Minimum optical phonon frequency, band gap and volume per atom of crystals that contain bromine

We consider 7 crystals that contain bromine. Their minimum optical phonon frequency, band gap and volume per atom were calculated at the PBE+D3(BJ) level with VASP 6.6.1 and are listed in the table.

```
crystal         min. optical phonon at Γ (cm⁻¹)  band gap (eV)  volume per atom (Å³)
LiAsBr4 (R-3m)                           -50.06          0.000                23.996
LiLaBr4 (R-3m)                          -145.46          1.867                27.396
HgPBr (Cm)                                42.09          0.000                28.543
Zn2SbBr (P3m1)                            19.33          0.000                28.777
ZnSnBr6 (R3)                              59.30          1.851                29.389
MgIBr (P3m1)                              78.42          3.243                29.891
BiBr3 (P-31m)                             34.92          2.592                35.312
```

The band gap and the volume per atom broadly rise together: a larger band gap usually goes with a larger volume per atom. LiLaBr4 runs against this trend. Its band gap is larger than that of Zn2SbBr (1.867 eV against 0.000 eV), yet its volume per atom is smaller (27.396 Å³ against 28.777 Å³). Where a phonon frequency in the table is negative, it should be read as an imaginary frequency. This means that the structure is not stable in the form considered.